## Crystals of space group Cm: formation energy and band gap

VASP was used with PBEsol to calculate the formation energy and band gap of the 7 crystals of space group Cm tabulated below. Mean atomic masses are included for reference and are derived from the formulae, not from the calculations.

```
crystal,formation energy (eV/atom),band gap (eV),mean atomic mass (u)
Si3Ge13,0.021,0.0,64.28
Al3In3P2N4,-0.438,0.0,45.28
InBiP2,0.171,0.0,96.44
ZrSn3Se2S6,-0.633,0.3,66.47
AlInSe3,-0.609,0.7,75.74
Y3ScGa2N6,-1.250,1.7,44.60
Sc2SiSnO7,-2.858,3.9,31.70
```

There is a broad tendency for a larger band gap to go with a lower formation energy. AlInSe3 and ZrSn3Se2S6 go against this tendency. The band gap of AlInSe3 is larger (0.7 eV compared with 0.3 eV), but its formation energy, at -0.609 eV/atom, is higher than the -0.633 eV/atom of ZrSn3Se2S6. Splitting the table, the 3 crystals that contain indium average 0.2 eV in band gap, and the remainder 1.5 eV.